**A table of density and mean nearest-neighbour distance for crystals of four elements**

The density and mean nearest-neighbour distance shown below were not measured but calculated, with PBE+U in GPAW 26.7.0, for 15 crystals of four elements. One column needs no calculation at all: the mean atomic mass comes straight from the formula of each crystal.

| crystal | density (g/cm³) | mean atomic mass (u) | mean nearest-neighbour distance (Å) |
|---|---|---|---|
| GaCuTeO (P3m1) | 6.0 | 69.22 | 2.21 |
| Cs2NaCrF6 (Fm-3m) | 4.3 | 45.48 | 2.25 |
| AlGaHg2O4 (P-3m1) | 8.8 | 70.24 | 2.10 |
| GaCuSeO (P3m1) | 5.6 | 57.06 | 2.17 |
| ScInCu2O4 (P-3m1) | 5.3 | 43.86 | 1.94 |
| ScGaCu2O4 (P-3m1) | 5.1 | 38.22 | 1.92 |
| AlInCu2O4 (P2/m) | 5.6 | 41.61 | 1.92 |
| K3Cr2AgO8 (P-3m1) | 3.2 | 32.65 | 1.94 |
| KNaVF6 (F-43m) | 2.6 | 25.22 | 2.05 |
| RbKVF6 (F-43m) | 2.5 | 32.17 | 2.13 |
| AlGaCu2O4 (P2/m) | 5.4 | 35.97 | 1.91 |
| GaCuSO (P3m1) | 4.8 | 45.33 | 2.15 |
| K3NaCr2O8 (P-3m1) | 2.6 | 26.59 | 1.94 |
| LuInCu2O4 (P-3m1) | 6.8 | 60.11 | 1.95 |
| AlGaCu2O4 (P-3m1) | 5.4 | 35.97 | 1.91 |

If we sort the table by density, AlGaHg2O4 comes out on top with 8.8 g/cm³, and RbKVF6 sits at the bottom with 2.5 g/cm³. As a rule of thumb for this table, a higher mean atomic mass mostly comes with a higher density, even if not every pair of crystals follows it. We should not expect the rule to hold for every pair. For Cs2NaCrF6 and AlGaCu2O4 (P2/m), the mean atomic mass values are 45.48 u and 35.97 u, so Cs2NaCrF6 has the higher one, but the density values are 4.3 g/cm³ and 5.4 g/cm³, and the density of Cs2NaCrF6 is lower. The atoms of Cs2NaCrF6 weigh more than those of AlGaCu2O4 (P2/m), yet Cs2NaCrF6 is less dense. The explanation lies in the space they occupy: each atom of Cs2NaCrF6 has 17.362 Å³, while in AlGaCu2O4 (P2/m) it has 11.007 Å³. Since density is mean atomic mass over volume per atom, the extra room outweighs the extra mass. The series GaCuSO 4.8 g/cm³, GaCuSeO 5.6 g/cm³, GaCuTeO 6.0 g/cm³, in which a single element moves down its group, shows a density that increases step by step.